This table contains 7 crystals of space group I-42m. Their density and lattice parameter a were computed with PET-MAD-S 1.6+D3(BJ) in UPET 0.3.1. The mean atomic mass listed in the table is obtained from the formula alone. Whether each of these crystals can actually be made is not established by such calculations. Some of them are known only on paper.

| crystal | density (g/cm³) | mean atomic mass (u) | a (Å) |
|---|---|---|---|
| NaLaZr2O6 | 5.5 | 44.0 | 5.67 |
| GaCd2AgS4 | 4.8 | 66.3 | 5.82 |
| SrCaTi2O6 | 4.6 | 31.9 | 5.41 |
| HfZnCu2S4 | 5.4 | 62.4 | 5.42 |
| GaCd2CuS4 | 4.7 | 60.8 | 5.53 |
| NiSi3P4 | 3.3 | 33.4 | 5.14 |
| GaCd2AuS4 | 5.6 | 77.5 | 5.77 |

The lattice parameter a ranges from 5.14 Å for NiSi3P4 to 5.82 Å for GaCd2AgS4. Crystals with a larger lattice parameter a tend to have a higher mean atomic mass as well. An exception is formed by NaLaZr2O6 and HfZnCu2S4: NaLaZr2O6 has the larger lattice parameter a (5.67 Å against 5.42 Å), yet its mean atomic mass is lower (44.0 u against 62.4 u). No steady trend in the lattice parameter a is seen along the series GaCd2CuS4 5.53 Å, GaCd2AgS4 5.82 Å, GaCd2AuS4 5.77 Å, in which a single element moves down its group.